Computed band gaps for crystals of four elements

With HSE06 in VASP, the band gaps were calculated for 12 crystals of four elements, and the table collects the results. Structural relaxation had been carried out separately, with PBEsol. The mean atomic mass comes from the formula, not from the calculations.

```json
[
  {"crystal": "Fe2Ni2Pt5Si (P4/mmm)", "band gap (eV)": 0.00, "mean atomic mass (u)": 123.26},
  {"crystal": "Ga4InSb3As2 (I-4m2)", "band gap (eV)": 0.57, "mean atomic mass (u)": 90.88},
  {"crystal": "Ba2SrTi3O9 (Pm)", "band gap (eV)": 3.43, "mean atomic mass (u)": 43.32},
  {"crystal": "MgZn2CdTe4 (Pm)", "band gap (eV)": 1.99, "mean atomic mass (u)": 97.23},
  {"crystal": "ZnPbTeS (R3m)", "band gap (eV)": 0.35, "mean atomic mass (u)": 108.06},
  {"crystal": "AlInSbAs (R3m)", "band gap (eV)": 0.77, "mean atomic mass (u)": 84.62},
  {"crystal": "AlGa2In2Sb5 (P1)", "band gap (eV)": 0.95, "mean atomic mass (u)": 100.49},
  {"crystal": "MnTl4SnF12 (R-3m)", "band gap (eV)": 3.47, "mean atomic mass (u)": 67.73},
  {"crystal": "GdYPt2Bi2 (R3m)", "band gap (eV)": 0.00, "mean atomic mass (u)": 175.71},
  {"crystal": "HfTiPb2O6 (Imm2)", "band gap (eV)": 3.85, "mean atomic mass (u)": 73.68},
  {"crystal": "Al3Ga5Sb6As2 (Pm)", "band gap (eV)": 0.60, "mean atomic mass (u)": 81.87},
  {"crystal": "Cu6BiSbTe8 (Amm2)", "band gap (eV)": 0.00, "mean atomic mass (u)": 108.30}
]
```

Where the mean atomic mass is higher, the band gap is mostly smaller. The tendency does not hold for MgZn2CdTe4 and Al3Ga5Sb6As2: the mean atomic mass of MgZn2CdTe4 is higher (97.23 u against 81.87 u), but its band gap, 1.99 eV, is larger than that of Al3Ga5Sb6As2, 0.60 eV. A further exception is AlGa2In2Sb5. Its mean atomic mass of 100.49 u is higher than that of Ga4InSb3As2 (90.88 u), yet its band gap of 0.95 eV is larger than the 0.57 eV of Ga4InSb3As2. The mean band gap is 0.58 eV for the 5 crystals that contain antimony and 1.87 eV for all others. Such calculations leave open whether each crystal here can actually be made, and a few are known only on paper.